**Maximum shift of a host atom, maximum atomic spin moment and outward shift of the neighbours for a set of point defects in crystals that contain oxygen**

I calculated the maximum shift of a host atom, maximum atomic spin moment and outward shift of the neighbours of 6 point defects in crystals that contain oxygen with PBEsol, using GPAW, and collected the results in the table below.

| crystal | crystal structure | defect | max. shift of a host atom (Å) | max. spin moment of an atom (μB) | mean outward shift of neighbours (Å) |
|---|---|---|---|---|---|
| WMoO6 | P4mm | Mo vacancy, cell of 31 atoms | 0.867 | 1.354 | −0.144 |
| HfGeO4 | I4_1/a | Hf vacancy, cell of 23 atoms | 0.494 | 0.479 | 0.205 |
| HfTi3O8 | Cmmm | Ti vacancy (site 1 of 2), cell of 23 atoms | 0.309 | 0.317 | 0.186 |
| CdSnO3 | R32 | Sn vacancy, cell of 29 atoms | 0.268 | 0.323 | 0.209 |
| In2CdO4 | spinel | In vacancy, cell of 27 atoms | 0.266 | 0.276 | 0.241 |
| GeSn3O8 | Pmmm | Sn vacancy (site 1 of 3), cell of 23 atoms | 0.054 | 0.354 | 0.032 |

Most crystals with a larger maximum atomic spin moment come out with a smaller outward shift of the neighbours. The Hf vacancy in HfGeO4 has a larger maximum atomic spin moment than the Ti vacancy in HfTi3O8 (0.479 μB against 0.317 μB), yet its outward shift of the neighbours is larger (0.205 Å against 0.186 Å). Of all the crystals here, the Mo vacancy in WMoO6 has the largest maximum atomic spin moment (1.354 μB) and the In vacancy in In2CdO4 the smallest maximum atomic spin moment (0.276 μB).